# The surface energy relative to the bulk and H2, electron affinity and band gap of films with (100) faces from calculation

Calculations with VASP at the PBE level supply the surface energy relative to the bulk and H2, electron affinity and band gap of the 12 films with (100) faces assembled in the table.

\begin{tabular}{lrrrrr}
\hline
crystal & crystal structure & film & surface energy against bulk and H2 (J/m²) & electron affinity (eV) & band gap (eV) \\
\hline
SiGe4(100) & C2/m & 17.4 Å, H-capped & 0.40 & 3.90 & 0.590 \\
Ge4Sn(100) & C2/m & 12.1 Å, H-capped & 0.39 & 4.08 & 0.375 \\
Ge5Sn(100) & C2/m & 12.5 Å, H-capped & 0.35 & 4.11 & 0.153 \\
Si3Ge2(100) & C2/m & 11.4 Å, H-capped & 0.29 & 3.62 & 1.060 \\
Si4Ge(100) & C2/m & 16.9 Å, H-capped & 0.27 & 3.77 & 0.904 \\
SiGe2Sn(100) & C2/m & 6.8 Å, H-capped & 0.25 & 4.24 & 0.171 \\
Si2Ge3Sn(100) & Pmn2\_1 & 4.1 Å, H-capped & 0.24 & 3.10 & 1.896 \\
SiGe(100) & Pmma & 9.9 Å, H-capped & 0.21 & 3.44 & 1.116 \\
Si3Ge2Sn(100) & Imm2 & 4.1 Å, H-capped & 0.21 & 3.32 & 1.525 \\
Si2Sn(100) & I-4m2 & 4.1 Å, H-capped & 0.20 & 3.54 & 1.327 \\
Si3Ge(100) & P2/m & 12.8 Å, H-capped & 0.18 & 3.82 & 0.864 \\
Si5Ge(100) & Imm2 & 3.9 Å, H-capped & 0.15 & 3.01 & 2.090 \\
\hline
\end{tabular}

Si5Ge(100) has the lowest surface energy relative to the bulk and H2 in the table, 0.15 J/m², whereas that of SiGe4(100), 0.40 J/m², is the highest. Taken together, the entries show the surface energy relative to the bulk and H2 falling as the band gap grows in most cases, so that a larger band gap mostly goes with a lower surface energy relative to the bulk and H2. One pair that goes against it is Si2Ge3Sn(100) and Si3Ge(100). Although Si2Ge3Sn(100) has the larger band gap, 1.896 eV compared with 0.864 eV, its surface energy relative to the bulk and H2 of 0.24 J/m² is higher than the 0.18 J/m² of Si3Ge(100).